The effective electron mass, mean nearest-neighbour distance, effective hole mass and ionisation energy of sheets that contain tellurium

For 6 sheets that contain tellurium we have calculated the effective electron mass, mean nearest-neighbour distance, effective hole mass and ionisation energy with HSE06+D3, using VASP 6.6.1, and the results are collected in the following table.

| crystal | form | electron mass (mₑ) | mean nearest-neighbour distance (Å) | hole mass (mₑ) | ionisation energy (eV) |
|---|---|---|---|---|---|
| Bi2Te3 | 2 layers | 0.092 | 3.083 | 0.559 | 5.42 |
| In2TeSe | 2 layers | 0.157 | 2.739 | 1.770 | 5.95 |
| InSiTe3 | single layer | 0.337 | 2.562 | 0.326 | 5.68 |
| SiBiTe3 | 2 layers | 0.126 | 2.599 | 0.623 | 5.47 |
| As2Te2S | 2 layers | 0.091 | 2.734 | 0.267 | 5.07 |
| YSiTe3 | 2 layers | 0.326 | 2.588 | 0.250 | 6.15 |

The mean nearest-neighbour distance spans a range from 2.562 Å for InSiTe3 up to 3.083 Å for Bi2Te3. Crystals with a larger effective electron mass tend to have a smaller mean nearest-neighbour distance, though the rule is not without exceptions. Compare Bi2Te3 with As2Te2S. The effective electron mass is 0.092 mₑ for Bi2Te3 and 0.091 mₑ for As2Te2S, so that of Bi2Te3 is larger. Even so, the mean nearest-neighbour distance of Bi2Te3, 3.083 Å, is larger than that of As2Te2S, 2.734 Å.